## Results for oxygen vacancies in crystals that contain oxygen: maximum gap near the Fermi level and maximum atomic spin moment

The table lists the maximum gap near the Fermi level and maximum atomic spin moment of 6 oxygen vacancies in crystals that contain oxygen. All values were calculated with PBE in GPAW 26.7.0.

| crystal | crystal structure | defect | max. gap near the Fermi level (eV) | max. spin moment of an atom (μB) |
|---|---|---|---|---|
| MgNiO2 | R-3m | O vacancy, cell of 27 atoms | 0.5 | 1.57 |
| CrAuO2 | R-3m | O vacancy, cell of 27 atoms | 0.8 | 2.72 |
| ZrHf2MoO8 | Amm2 | O vacancy (site 4 of 6), cell of 23 atoms | 1.4 | 2.41 |
| NaTiSi2O6 | C2/c | O vacancy (site 2 of 3), cell of 39 atoms | 1.5 | 0.81 |
| NbVO5 | Cm | O vacancy (next to 2 Nb and 1 V), cell of 27 atoms | 1.7 | 0.87 |
| Ti3GeO8 | P2/m | O vacancy (site 4 of 4), cell of 47 atoms | 1.7 | 0.23 |

Where the maximum atomic spin moment is larger, the maximum gap near the Fermi level is mostly smaller. The O vacancy in CrAuO2 and the O vacancy in MgNiO2 break the tendency. With 2.72 μB, the maximum atomic spin moment of the O vacancy in CrAuO2 is larger than the 1.57 μB of the O vacancy in MgNiO2. Its maximum gap near the Fermi level, 0.8 eV, is larger than the 0.5 eV of the O vacancy in MgNiO2.